**The minimum optical phonon frequency, maximum zone-centre phonon frequency without LO shift and volume per atom of crystals that contain oxygen**

For 8 crystals that contain oxygen, the minimum optical phonon frequency, maximum zone-centre phonon frequency without LO shift and volume per atom were computed with rigid-ion Morse in LAMMPS, and the results appear in the table. No calculation was needed for the mean atomic mass, which followed from each formula.

```
crystal    structure  min. optical phonon at Γ (cm⁻¹)  max. phonon at Γ, no LO shift (cm⁻¹)  volume per atom (Å³)  mean atomic mass (u)
MgO              R3m                            84.83                                 689.0                 12.10                    20
Ca2SiO4       I4/mmm                           184.62                                 844.0                 11.00                    25
Mg3ZnO4         C2/m                           171.76                                 697.7                  9.41                    25
ZrTiO4          Cmmm                           179.28                                 910.2                 11.61                    34
MgZn4O5           Cm                           115.08                                 652.2                 11.75                    37
ZnCoO2            Cm                            95.65                                 648.1                 11.80                    39
BaTi2SnO7       Imma                           -50.60                                1095.4                 12.53                    42
BaZrSn2O7       Imma                           -90.97                                1099.6                 13.59                    53
```

Crystals with a higher minimum optical phonon frequency mostly had a smaller volume per atom. Not every pair followed this tendency. Ca2SiO4 had the higher minimum optical phonon frequency (184.62 cm⁻¹ against 171.76 cm⁻¹ for Mg3ZnO4), yet its volume per atom was larger: 11.00 Å³ against 9.41 Å³. The minimum optical phonon frequency ranged from -90.97 cm⁻¹ for BaZrSn2O7 to 184.62 cm⁻¹ for Ca2SiO4. Where the table listed a negative phonon frequency, it was recording an imaginary one. Any imaginary frequency meant that the structure, as arranged here, was not stable.